# Computed surface energy and mean nearest-neighbour distance for films with (010) faces

This table lists 10 films with (010) faces with their surface energy and mean nearest-neighbour distance. All values were calculated with PET-OMat-S in UPET.

```json
[
  {"crystal": "Si2GeC(010)", "crystal structure": "Cm", "film": "5.1 Å", "surface energy (J/m²)": 1.14, "mean nearest-neighbour distance (Å)": 2.00},
  {"crystal": "ZrO2(010)", "crystal structure": "P2_1/c", "film": "7.9 Å", "surface energy (J/m²)": 2.19, "mean nearest-neighbour distance (Å)": 2.03},
  {"crystal": "Ni4SiGe(010)", "crystal structure": "Pmn2_1", "film": "10.0 Å", "surface energy (J/m²)": 1.85, "mean nearest-neighbour distance (Å)": 2.32},
  {"crystal": "AlGa2InP4(010)", "crystal structure": "Cm", "film": "9.8 Å", "surface energy (J/m²)": 0.63, "mean nearest-neighbour distance (Å)": 2.38},
  {"crystal": "ZrNi(010)", "crystal structure": "Cmcm", "film": "10.0 Å", "surface energy (J/m²)": 1.29, "mean nearest-neighbour distance (Å)": 2.61},
  {"crystal": "Zr2NiPt(010)", "crystal structure": "Amm2", "film": "6.7 Å", "surface energy (J/m²)": 1.62, "mean nearest-neighbour distance (Å)": 2.63},
  {"crystal": "BiSb3Te4Se2(010)", "crystal structure": "Cm", "film": "4.2 Å", "surface energy (J/m²)": 0.14, "mean nearest-neighbour distance (Å)": 2.73},
  {"crystal": "TaW(010)", "crystal structure": "Cmme", "film": "6.9 Å", "surface energy (J/m²)": 2.78, "mean nearest-neighbour distance (Å)": 2.75},
  {"crystal": "TiTaAl4(010)", "crystal structure": "Amm2", "film": "9.7 Å", "surface energy (J/m²)": 1.75, "mean nearest-neighbour distance (Å)": 2.75},
  {"crystal": "CaSb2(010)", "crystal structure": "P2_1/m", "film": "4.3 Å", "surface energy (J/m²)": 0.43, "mean nearest-neighbour distance (Å)": 2.96}
]
```

Between surface energy and mean nearest-neighbour distance there is no evident trend across the listed crystals. Of all entries, CaSb2(010) has the largest mean nearest-neighbour distance (2.96 Å) and Si2GeC(010) the smallest (2.00 Å).